Here we have calculated the density, mean nearest-neighbour distance and net spin moment per atom for 7 crystals that contain oxygen, using r2SCAN+D3(BJ)-ATM as the method and the unnamed code as the program, and collected the results in a table.

| crystal | density (g/cm³) | mean nearest-neighbour distance (Å) | net moment per atom (μB) |
|---|---|---|---|
| Mg4VO5 (I4/m) | 4.03 | 2.0819 | 0.30 |
| Ir3WO8 (Immm) | 11.37 | 1.9589 | 0.10 |
| Ti3WO8 (Immm) | 5.93 | 1.9575 | 0.16 |
| VO2 (P4_2/mnm) | 4.75 | 1.9074 | 0.33 |
| VO2 (rutile) | 4.75 | 1.9071 | 0.33 |
| VO2 (P2_1/c) | 5.06 | 1.9051 | 0.33 |
| CdCu3SiSnO8 (R3m) | 6.16 | 1.8582 | 0.21 |

Among the crystals listed, 4 contain vanadium. Their net spin moment per atom averages 0.32 μB, compared with 0.16 μB for the others. There is a clear inverse trend between the net spin moment per atom and the density. On the whole, the crystals with a larger net spin moment per atom show a lower density. The comparison of VO2 (P2_1/c) with Mg4VO5 goes against the trend. Although VO2 (P2_1/c) has the larger net spin moment per atom of the two, 0.33 μB rather than 0.30 μB, its density is higher: 5.06 g/cm³ against 4.03 g/cm³.